## Results for crystals of space group I-4m2: mean nearest-neighbour distance and formation energy

We calculated the mean nearest-neighbour distance and formation energy of 18 crystals of space group I-4m2 with PBE, using VASP. The results are collected in the table. Mind that the mean atomic mass is not calculated here. It is fixed by the chemical formula.

| crystal | mean nearest-neighbour distance (Å) | mean atomic mass (u) | formation energy (eV/atom) |
|---|---|---|---|
| GeBi2Te4 | 3.06 | 143.00 | −0.061 |
| GeBi2Te2S2 | 2.86 | 115.70 | −0.071 |
| In3Sb2As | 2.79 | 110.48 | −0.147 |
| Ga2TlAs3 | 2.54 | 94.77 | −0.165 |
| GeSb2Se4 | 2.84 | 90.29 | −0.162 |
| In2CuSbS2 | 2.52 | 79.84 | −0.269 |
| Zn5TeSe4 | 2.51 | 77.04 | −0.645 |
| HfWO4 | 2.03 | 71.05 | −2.502 |
| AlGa2Sb2N | 2.40 | 70.66 | 0.154 |
| Si4Ge5Pb | 2.47 | 68.27 | 0.122 |
| Al2InAs2N | 2.28 | 55.44 | −0.330 |
| ErVO4 | 1.93 | 47.03 | −2.620 |
| Zr2TiSnO8 | 1.92 | 39.75 | −2.742 |
| ZnCdNi4O8 | 1.96 | 38.61 | −0.908 |
| MgCuPCl | 2.49 | 38.57 | −0.477 |
| Al2GaP3 | 2.38 | 36.10 | −0.559 |
| CsKBrNO8 | 1.77 | 32.83 | −0.291 |
| NaLiPdH4 | 1.86 | 20.05 | −0.256 |

The mean nearest-neighbour distance ranges from 1.77 Å for CsKBrNO8 to 3.06 Å for GeBi2Te4. On the whole, a larger mean nearest-neighbour distance goes together with a higher mean atomic mass in this table. Compare MgCuPCl with HfWO4. The mean nearest-neighbour distance of MgCuPCl is larger (2.49 Å against 2.03 Å), while its mean atomic mass is lower (38.57 u against 71.05 u), contrary to the tendency.